Calculated density, band gap and mean nearest-neighbour distance for crystals that contain aluminium

The table lists density, band gap and mean nearest-neighbour distance for 11 crystals that contain aluminium, calculated with PBEsol+D3(BJ) in GPAW 26.7.0.

```
crystal       structure  density (g/cm³)  band gap (eV)  mean nearest-neighbour distance (Å)
Al2Au      antifluorite              7.9            0.0                                 2.58
AlGaO3              R3c              5.2            3.8                                 1.89
AlGaIn2P4         P-42m              4.2            1.3                                 2.40
Al2Se3               R3              4.2            1.3                                 2.34
Al2O3              R-3c              4.0            6.1                                 1.86
AlInP2            P-4m2              3.8            1.4                                 2.40
Al2O3               R3m              3.7            4.1                                 1.87
AlHO2              Pnnm              3.6            6.2                                 1.38
Al2GaP3           I-4m2              3.0            1.4                                 2.35
LiAlO2             Cmmm              2.6            4.1                                 1.81
AlBN2             P-6m2              2.3            2.1                                 1.66
```

Crystals with a larger band gap mostly have a smaller mean nearest-neighbour distance. An exception: the band gap of Al2O3 (R3m) is larger than that of AlBN2 (4.1 eV against 2.1 eV), whereas its mean nearest-neighbour distance is larger (1.87 Å against 1.66 Å). The tendency also fails for AlInP2 and Al2Se3. With band gap values of 1.4 eV and 1.3 eV, AlInP2 has the larger band gap, yet its mean nearest-neighbour distance, 2.40 Å, is larger than that of Al2Se3, 2.34 Å.